## Calculated density and volume per atom for crystals that contain antimony

The values in this table are density and volume per atom for 16 crystals that contain antimony, calculated in VASP 6.6.1 at the r2SCAN level. The mean atomic mass in the table is not a calculated result. It follows directly from the formula.

```
crystal             mean atomic mass (u)  density (g/cm³)  volume per atom (Å³)
AlGaBi4Sb6 (Pm)                   138.60            7.126                  32.3
Ge2BiSb3Te8 (Cm)                  124.31            6.626                  31.2
AgSbTe2 (P4_2/mmc)                121.21            7.182                  28.0
Y4Sb2S3 (P-6m2)                    77.26            4.644                  27.6
Ga2InSbAs2 (I-4m2)                 87.64            5.457                  26.7
Al2Ga5Sb4As3 (R3m)                 79.60            5.023                  26.3
HgSbSe2 (R-3m)                    120.07            7.700                  25.9
AlSb (P4/mmm)                      74.37            4.840                  25.5
Al2SbP3 (P3m1)                     44.77            3.137                  23.7
Ga4InSbP4 (R3m)                    63.94            4.625                  23.0
Mg6SbAs3 (Cm)                      49.24            3.635                  22.5
Al4SbP3 (Cm)                       40.33            2.979                  22.5
RhSbS (P2_13)                      85.58            7.638                  18.6
TaSbO5 (Cmcm)                      54.67            4.986                  18.2
Li2PdSb (F-43m)                    60.52            6.319                  15.9
Na4Ta3SbO12 (P-1)                  47.43            6.785                  11.6
```

In most cases, a crystal whose volume per atom is larger also has a mean atomic mass that is higher. Al2SbP3 goes against this. Its volume per atom is larger than that of RhSbS (23.7 Å³ against 18.6 Å³), yet its mean atomic mass is lower (44.77 u against 85.58 u). Of all the entries, AlGaBi4Sb6 comes out with the largest volume per atom (32.3 Å³) and Na4Ta3SbO12 with the smallest (11.6 Å³).